For 12 crystals that contain hafnium, the band gaps were calculated in GPAW at the r2SCAN level and are listed in the table. All calculations start from structures relaxed with PBE+D3(BJ). The column for mean atomic mass is taken from the formula of each crystal rather than calculated.

```
crystal     structure  band gap (eV)  mean atomic mass (u)
HfO2        CdI2 type           5.03                    70
ZrHfBr3Cl5         P1           3.44                    69
HfS2        CdI2 type           1.16                    81
ZrHfS4           P2/m           1.02                    66
ZrHfSe2S2          Cm           0.76                    82
HfSnSe4          C2/m           0.60                   102
HfSe2       CdI2 type           0.59                   112
Hf5Se8S2         P3m1           0.58                   106
Hf3TiS8          P2/m           0.58                    70
HfTeSe           P3m1           0.00                   128
HfW3Se4S4       P-6m2           0.00                    98
HfTe2       CdI2 type           0.00                   145
```

The series HfO2 5.03 eV, HfS2 1.16 eV, HfSe2 0.59 eV, HfTe2 0.00 eV shows the band gap decreasing with each heavier element of the group. The mean atomic mass and the band gap tend to move in opposite directions: where the mean atomic mass is higher, the band gap is usually smaller. The tendency does not hold for HfSe2 and HfW3Se4S4. With a mean atomic mass of 112 u against 98 u, HfSe2 still has a band gap of 0.59 eV, which is larger than the 0.00 eV of HfW3Se4S4. A calculated structure is not proof that a crystal can be made. Several of the crystals here are known only from calculations.